Formation energy, shear modulus and transverse speed of sound of selected crystals of space group P2/m that contain palladium

The table below lists formation energy, shear modulus and transverse speed of sound for 13 crystals of space group P2/m that contain palladium, calculated with PET-OMat-S in UPET.

| crystal | formation energy (eV/atom) | shear modulus (GPa) | transverse speed of sound (km/s) |
|---|---|---|---|
| NiPdRu2Si8 | -0.3141 | 35.29 | 2.543 |
| NiPdIrRuSi8 | -0.3523 | 32.52 | 2.279 |
| FeCoPd2 | 0.0322 | 67.72 | 2.604 |
| TiPdTe2S2 | -0.5420 | 19.85 | 1.871 |
| VPdTe2S2 | -0.3559 | 21.30 | 1.906 |
| FeNiPdPt | -0.1263 | 97.89 | 2.729 |
| PdSnTe2S2 | -0.1989 | 16.05 | 1.645 |
| PdPtTe2S2 | -0.3203 | 23.24 | 1.759 |
| In6CoCu2Pd3 | -0.2451 | 36.64 | 2.095 |
| FeNiPd2 | -0.0061 | 90.66 | 2.944 |
| Fe2Co2NiPd3 | 0.0043 | 77.62 | 2.826 |
| Co2AgPd | 0.2767 | 57.62 | 2.410 |
| Au3Pd2Pt2Rh | 0.0041 | 44.55 | 1.634 |

Formation energy ranges from -0.5420 eV/atom for TiPdTe2S2 to 0.2767 eV/atom for Co2AgPd. There is a positive tendency between shear modulus and formation energy. Where the shear modulus is higher, the formation energy is mostly higher too. NiPdIrRuSi8 and PdSnTe2S2 do not fit the tendency. The shear modulus of NiPdIrRuSi8 is higher (32.52 GPa against 16.05 GPa), while its formation energy is lower (-0.3523 eV/atom against -0.1989 eV/atom). A further exception is FeNiPdPt against Co2AgPd. FeNiPdPt has 97.89 GPa for shear modulus and Co2AgPd has 57.62 GPa, so FeNiPdPt has the higher shear modulus, while the formation energy of FeNiPdPt (-0.1263 eV/atom) is lower than that of Co2AgPd (0.2767 eV/atom). The 4 crystals that contain sulfur have a mean formation energy of -0.3543 eV/atom, the rest a mean of -0.0807 eV/atom.